Density and volume per atom across crystals of space group Pm

We calculate the density and volume per atom of 10 crystals of space group Pm with PBEsol, running VASP, and collect the results in this table. The formula alone fixes the mean atomic mass, so this column is not a calculated result.

| crystal | mean atomic mass (u) | density (g/cm³) | volume per atom (Å³) |
|---|---|---|---|
| CuAgPdSn | 99.1 | 10.4 | 15.876 |
| FeCo2Ni5 | 58.4 | 9.3 | 10.463 |
| ZrNbNi2 | 75.4 | 8.3 | 15.141 |
| CoNi6IrSi8 | 51.7 | 7.1 | 12.106 |
| GaIn2TlSb4 | 123.8 | 6.1 | 33.517 |
| Zn3PbTe2Se2 | 102.1 | 6.0 | 28.091 |
| Al2In2Sb3As | 90.5 | 5.0 | 30.129 |
| SiGe2Sn | 73.0 | 4.9 | 24.552 |
| Si4GeC3 | 27.6 | 3.7 | 12.270 |
| CsNaH2O2 | 31.7 | 2.9 | 17.971 |

As a rule, though not without exceptions, the volume per atom is larger where the mean atomic mass is higher. CuAgPdSn and SiGe2Sn run against this tendency: CuAgPdSn has the higher mean atomic mass (99.1 u against 73.0 u), yet its volume per atom is smaller (15.876 Å³ against 24.552 Å³). The tendency likewise fails for FeCo2Ni5 and Si4GeC3. With 58.4 u, the mean atomic mass of FeCo2Ni5 is higher than the 27.6 u of Si4GeC3, while the volume per atom of FeCo2Ni5 is smaller, at 10.463 Å³ against 12.270 Å³. The mean volume per atom is 12.570 Å³ among the 3 crystals that contain nickel and 23.201 Å³ among the others.